The table lists mean nearest-neighbour distance, formation energy and net spin moment per atom for 9 crystals that contain platinum, calculated with LDA in the unnamed code.

| crystal | structure | mean nearest-neighbour distance (Å) | formation energy (eV/atom) | net moment per atom (μB) |
|---|---|---|---|---|
| NiAu2Pt | P-6m2 | 2.65 | 0.127 | 0.067 |
| NiPt2 | I4/mmm | 2.56 | −0.056 | 0.265 |
| CoNiCuPt | Pmmm | 2.53 | 0.023 | 0.625 |
| MnPt2Se3 | P-3m1 | 2.48 | −0.165 | 0.740 |
| Fe3NiPtRu | P3m1 | 2.38 | 0.096 | 1.093 |
| MnFe2Ni5Pt4 | Pmm2 | 2.54 | −0.132 | 1.129 |
| FeCoNiPt | Pmmm | 2.52 | −0.103 | 1.334 |
| MnFe3NiPt | P3m1 | 2.39 | 0.060 | 1.561 |
| Fe3CoNiPt | P3m1 | 2.37 | −0.011 | 1.629 |

- The net spin moment per atom spans 0.067 μB (NiAu2Pt) to 1.629 μB (Fe3CoNiPt).
- Where the mean nearest-neighbour distance is larger, the net spin moment per atom is smaller in most cases.
- The comparison between MnFe2Ni5Pt4 and MnPt2Se3 breaks the pattern. The mean nearest-neighbour distance is 2.54 Å for MnFe2Ni5Pt4 and 2.48 Å for MnPt2Se3, but the net spin moment per atom of MnFe2Ni5Pt4, 1.129 μB, is larger than the 0.740 μB found for MnPt2Se3.
- A further exception: FeCoNiPt has the larger mean nearest-neighbour distance (2.52 Å against 2.38 Å), yet its net spin moment per atom is larger than that of Fe3NiPtRu (1.334 μB against 1.093 μB).
- With almost equal mean nearest-neighbour distance, 2.53 Å for CoNiCuPt and 2.52 Å for FeCoNiPt, the two still differ clearly in net spin moment per atom, at 0.625 μB and 1.334 μB.